### Calculated maximum shift of a host atom and outward shift of the neighbours of silicon vacancies in crystals that contain tin

This table covers 15 silicon vacancies in crystals that contain tin. Their maximum shift of a host atom and outward shift of the neighbours were calculated with PBE using VASP.

```
crystal     crystal structure                                                defect  max. shift of a host atom (Å)  mean outward shift of neighbours (Å)
Si2Sn                    Imm2  Si vacancy (next to 2 Si and 2 Sn), cell of 29 atoms                          0.361                                 -0.13
Si4GeSnN8                  Pm            Si vacancy (site 3 of 4), cell of 27 atoms                          1.641                                 -0.39
Si4Ge3Sn                   Cm  Si vacancy (next to 3 Si and 1 Sn), cell of 31 atoms                          1.864                                 -0.44
Si3Ge2SnN8                 C2            Si vacancy (site 2 of 2), cell of 27 atoms                          0.297                                  0.11
Si8GeSn                   R3m            Si vacancy (site 8 of 8), cell of 29 atoms                          0.273                                 -0.26
Si5Sn                    P31m            Si vacancy (site 5 of 5), cell of 35 atoms                          0.153                                 -0.03
SnSiO4               I4_1/amd                          Si vacancy, cell of 35 atoms                          0.093                                  0.03
Si8Ge7Sn                  R3m            Si vacancy (site 2 of 8), cell of 47 atoms                          0.437                                 -0.39
Si3Sn                   P-4m2  Si vacancy (next to 2 Si and 2 Sn), cell of 31 atoms                          0.452                                 -0.18
Si9Sn                     R3m            Si vacancy (site 5 of 9), cell of 29 atoms                          0.451                                 -0.21
SiSn                     Imm2                          Si vacancy, cell of 31 atoms                          0.360                                 -0.28
Si2GeSn3N8                 Pm            Si vacancy (site 2 of 2), cell of 27 atoms                          0.334                                  0.14
Si7Sn                      Pm           Si vacancy (site 6 of 14), cell of 31 atoms                          2.313                                 -0.61
SiGeSn                   P3m1  Si vacancy (next to 3 Ge and 1 Sn), cell of 23 atoms                          0.537                                 -0.01
Si4Ge3Sn3                 R3m  Si vacancy (next to 3 Ge and 1 Sn), cell of 29 atoms                          0.746                                 -0.27
```

- In most cases, a crystal whose maximum shift of a host atom is larger has a smaller outward shift of the neighbours.
- The Si vacancy in SiGeSn runs against this tendency: its maximum shift of a host atom of 0.537 Å is larger than that of the Si vacancy in Si8GeSn (0.273 Å), yet its outward shift of the neighbours, -0.01 Å, is larger than the -0.26 Å of the Si vacancy in Si8GeSn.
- The outward shift of the neighbours ranges from -0.61 Å for the Si vacancy in Si7Sn to 0.14 Å for the Si vacancy in Si2GeSn3N8.